# Densities of states near the Fermi level of crystals of three elements

For 19 crystals of three elements, the densities of states near the Fermi level given below were obtained from LDA calculations performed with GPAW with local orbitals. Prior to these calculations, the geometries were relaxed with r2SCAN. The mean atomic mass was obtained from the formula and not from the calculations.

```json
[
  {"crystal": "CdCo2Ge", "structure": "Heusler", "mean atomic mass (u)": 76, "DOS within 0.2 eV of the Fermi level (states/eV per atom)": 0.872},
  {"crystal": "LiCo2Ge", "structure": "Heusler", "mean atomic mass (u)": 49, "DOS within 0.2 eV of the Fermi level (states/eV per atom)": 0.638},
  {"crystal": "Hg2TeS", "structure": "P4/mmm", "mean atomic mass (u)": 140, "DOS within 0.2 eV of the Fermi level (states/eV per atom)": 0.531},
  {"crystal": "ScAuSi", "structure": "P-6m2", "mean atomic mass (u)": 90, "DOS within 0.2 eV of the Fermi level (states/eV per atom)": 0.421},
  {"crystal": "InAgSn", "structure": "P3m1", "mean atomic mass (u)": 114, "DOS within 0.2 eV of the Fermi level (states/eV per atom)": 0.390},
  {"crystal": "SrBi2S6", "structure": "P-31m", "mean atomic mass (u)": 78, "DOS within 0.2 eV of the Fermi level (states/eV per atom)": 0.382},
  {"crystal": "Ga2TeS", "structure": "P4/mmm", "mean atomic mass (u)": 75, "DOS within 0.2 eV of the Fermi level (states/eV per atom)": 0.352},
  {"crystal": "Al2TeS", "structure": "P4/mmm", "mean atomic mass (u)": 53, "DOS within 0.2 eV of the Fermi level (states/eV per atom)": 0.343},
  {"crystal": "VWSi4", "structure": "Cmmm", "mean atomic mass (u)": 58, "DOS within 0.2 eV of the Fermi level (states/eV per atom)": 0.325},
  {"crystal": "HfTiTe4", "structure": "Cmmm", "mean atomic mass (u)": 123, "DOS within 0.2 eV of the Fermi level (states/eV per atom)": 0.307},
  {"crystal": "Zn2CdSb2", "structure": "P-3m1", "mean atomic mass (u)": 97, "DOS within 0.2 eV of the Fermi level (states/eV per atom)": 0.269},
  {"crystal": "ZnCuH2", "structure": "P4/mmm", "mean atomic mass (u)": 33, "DOS within 0.2 eV of the Fermi level (states/eV per atom)": 0.230},
  {"crystal": "ZnAgH2", "structure": "P4/mmm", "mean atomic mass (u)": 44, "DOS within 0.2 eV of the Fermi level (states/eV per atom)": 0.168},
  {"crystal": "HfTiSe4", "structure": "Cmmm", "mean atomic mass (u)": 90, "DOS within 0.2 eV of the Fermi level (states/eV per atom)": 0.161},
  {"crystal": "ZnAuH2", "structure": "P4/mmm", "mean atomic mass (u)": 66, "DOS within 0.2 eV of the Fermi level (states/eV per atom)": 0.140},
  {"crystal": "SiSnP2", "structure": "I-42d", "mean atomic mass (u)": 52, "DOS within 0.2 eV of the Fermi level (states/eV per atom)": 0.129},
  {"crystal": "CaZn2Sb2", "structure": "P-3m1", "mean atomic mass (u)": 83, "DOS within 0.2 eV of the Fermi level (states/eV per atom)": 0.042},
  {"crystal": "GePbP2", "structure": "I-42d", "mean atomic mass (u)": 85, "DOS within 0.2 eV of the Fermi level (states/eV per atom)": 0.038},
  {"crystal": "SiPbP2", "structure": "I-42d", "mean atomic mass (u)": 74, "DOS within 0.2 eV of the Fermi level (states/eV per atom)": 0.027}
]
```

Of all entries, CdCo2Ge shows the highest density of states near the Fermi level, 0.872 states/eV per atom, and SiPbP2 the lowest, 0.027 states/eV per atom. The density of states near the Fermi level and the mean atomic mass appear to be unrelated in this table. Down the group, the density of states near the Fermi level decreases at each step: ZnCuH2 0.230 states/eV per atom, ZnAgH2 0.168 states/eV per atom, ZnAuH2 0.140 states/eV per atom. The 3 crystals that contain phosphorus have a mean density of states near the Fermi level of 0.065 states/eV per atom, compared with 0.348 states/eV per atom for the remainder.